### Project table of films that contain titanium with work function and density of states near the Fermi level

The table below lists the work function and density of states near the Fermi level of 18 films that contain titanium, all calculated with RPBE in SIESTA 5.4.2. Keep in mind that the geometries were taken from a PBEsol relaxation done beforehand.

| crystal | crystal structure | film | work function (eV) | DOS within 0.2 eV of the Fermi level (states/eV per atom) |
|---|---|---|---|---|
| TiAl2(010) | Cmmm | 6.0 Å | 3.895 | 0.42 |
| TiNbGe2(010) | Cmmm | 7.0 Å | 3.535 | 0.75 |
| Ti2CO(11-20) | R-3m | 6.0 Å | 2.869 | 0.57 |
| ZrTiNiSi3(010) | Amm2 | 7.4 Å | 3.841 | 0.70 |
| TiTa(010) | Cmmm | 11.5 Å | 3.957 | 1.79 |
| HfTiNbN3(110) | I4mm | 6.6 Å | 2.209 | 0.42 |
| TiMoC2(11-20) | P-6m2 | 3.6 Å | 3.603 | 0.65 |
| TiSiGe(010) | Fdd2 | 10.8 Å | 3.601 | 0.66 |
| TiNbRu2(110) | P4/mmm | 8.6 Å | 3.972 | 0.70 |
| TiH2(110) | fluorite | 7.7 Å | 2.549 | 0.47 |
| Ti2Si3Ge(100) | C2 | 4.2 Å | 3.974 | 0.59 |
| Ti2TaAl3(110) | Pmmm | 9.2 Å | 4.090 | 0.92 |
| HfTi2CN2(110) | I4/mmm | 6.6 Å | 2.660 | 0.28 |
| TiVO4(010) | Cmmm | 6.5 Å | 4.984 | 0.17 |
| TiNbO4(010) | Cmmm | 13.5 Å | 4.110 | 0.57 |
| Ti2Mo3(100) | C2/m | 19.0 Å | 2.677 | 1.06 |
| TiAg(100) | P4/nmm | 8.6 Å | 3.102 | 0.83 |
| TiZn3(111) | Cu3Au type | 17.8 Å | 3.013 | 0.76 |

We see no clear connection between the density of states near the Fermi level and the work function in these crystals. The density of states near the Fermi level ranges from 0.17 states/eV per atom for TiVO4(010) up to 1.79 states/eV per atom for TiTa(010).